## Crystals of space group P-6m2: effective hole masses

The numbers below are calculated, not measured. They give effective hole masses for 9 crystals of space group P-6m2, from LDA runs in Quantum ESPRESSO. All crystal structures come from an earlier relaxation with PBE+D3(BJ). The mean atomic mass isn't a calculated result. It follows from the formula.

```json
[
  {"crystal": "W2Te3Se", "mean atomic mass (u)": 138, "hole mass (mₑ)": 0.553},
  {"crystal": "WTeSe", "mean atomic mass (u)": 130, "hole mass (mₑ)": 0.572},
  {"crystal": "WMoSe2S2", "mean atomic mass (u)": 84, "hole mass (mₑ)": 0.750},
  {"crystal": "GaSe", "mean atomic mass (u)": 74, "hole mass (mₑ)": 0.157},
  {"crystal": "MoSeS", "mean atomic mass (u)": 69, "hole mass (mₑ)": 0.865},
  {"crystal": "WMo3S8", "mean atomic mass (u)": 61, "hole mass (mₑ)": 0.699},
  {"crystal": "Al2SeS", "mean atomic mass (u)": 41, "hole mass (mₑ)": 0.468},
  {"crystal": "Al2PN", "mean atomic mass (u)": 25, "hole mass (mₑ)": 1.165},
  {"crystal": "B4PN3", "mean atomic mass (u)": 15, "hole mass (mₑ)": 0.071}
]
```

Sorting by effective hole mass doesn't put the mean atomic masses in any clear order. Of all these crystals, Al2PN has the largest effective hole mass and B4PN3 the smallest. The values are 1.165 mₑ and 0.071 mₑ.